The table below lists the longitudinal speed of sound, density and Debye temperature of 12 crystals of space group R3m, as calculated with PET-OMat-S in UPET 0.3.1.

<table>
<tr><th>crystal</th><th>longitudinal speed of sound (km/s)</th><th>density (g/cm³)</th><th>elastic Debye temperature (K)</th></tr>
<tr><td>HgCdTe2</td><td>2.822</td><td>6.43</td><td>145.24</td></tr>
<tr><td>CdPbTeSe</td><td>2.994</td><td>7.45</td><td>158.13</td></tr>
<tr><td>Cu3Pd3Sn2</td><td>3.896</td><td>9.96</td><td>181.50</td></tr>
<tr><td>Mg2Zn5Te6S</td><td>3.675</td><td>4.72</td><td>207.05</td></tr>
<tr><td>Cd4HgS5</td><td>3.845</td><td>5.12</td><td>207.14</td></tr>
<tr><td>ZnInAsTe</td><td>3.746</td><td>5.35</td><td>222.98</td></tr>
<tr><td>Mg2Cd3SeS4</td><td>4.432</td><td>3.84</td><td>243.79</td></tr>
<tr><td>Ga2In3As4P</td><td>4.216</td><td>5.06</td><td>262.40</td></tr>
<tr><td>LiMn2NiSb2</td><td>4.133</td><td>6.39</td><td>274.80</td></tr>
<tr><td>Al4Sb3As</td><td>4.792</td><td>3.99</td><td>295.51</td></tr>
<tr><td>GaIn2B2P5</td><td>5.640</td><td>4.17</td><td>385.30</td></tr>
<tr><td>ZrSiC2</td><td>7.165</td><td>4.39</td><td>493.60</td></tr>
</table>

- At the upper end of the range, Cu3Pd3Sn2 reaches a density of 9.96 g/cm³. At the lower end stands Mg2Cd3SeS4, with 3.84 g/cm³.
- A higher longitudinal speed of sound is, for the most part, accompanied by a lower density.
- The comparison of LiMn2NiSb2 with Mg2Zn5Te6S runs against this tendency. Although the longitudinal speed of sound of LiMn2NiSb2 is higher, at 4.133 km/s compared with 3.675 km/s, its density of 6.39 g/cm³ is higher than the 4.72 g/cm³ of Mg2Zn5Te6S.
- For Cu3Pd3Sn2 and Cd4HgS5, the longitudinal speeds of sound agree closely, at 3.896 km/s and 3.845 km/s, whereas the densities, 9.96 g/cm³ and 5.12 g/cm³, are clearly distinct.